# Crystals of space group R3m that contain bromine and their volume per atom, density and formation energy

Below you'll find 8 crystals of space group R3m that contain bromine with their volume per atom, density and formation energy. These are calculated values. The method was PBEsol, run in VASP. The mean atomic mass is simply taken from the composition.

| crystal | mean atomic mass (u) | volume per atom (Å³) | density (g/cm³) | formation energy (eV/atom) |
|---|---|---|---|---|
| Au2IBr | 150.19 | 30.4 | 8.20 | 0.04 |
| Cs2CdPbBr3Cl3 | 93.15 | 34.0 | 4.55 | -1.46 |
| K2Li2AsBr | 41.15 | 32.6 | 2.10 | -0.74 |
| MnAgBr2 | 80.65 | 24.4 | 5.50 | -0.11 |
| Rb2Li2AsBr | 56.61 | 36.6 | 2.57 | -0.68 |
| Na2Li2AsBr | 35.78 | 25.2 | 2.35 | -0.80 |
| AlCuBrN | 46.11 | 16.4 | 4.67 | 0.00 |
| InAgBr2 | 95.62 | 35.3 | 4.50 | -0.47 |

Crystals with a higher formation energy mostly have a higher density as well. It is a tendency, not a strict rule. K2Li2AsBr is one case that doesn't fit. Its formation energy of -0.74 eV/atom is higher than the -1.46 eV/atom of Cs2CdPbBr3Cl3. Its density of 2.10 g/cm³ is lower than the 4.55 g/cm³ of Cs2CdPbBr3Cl3. For density, Au2IBr is at the top with 8.20 g/cm³. K2Li2AsBr is at the bottom with 2.10 g/cm³. The mean density is 2.34 g/cm³ for the 3 crystals that contain lithium. It is 5.48 g/cm³ for all others.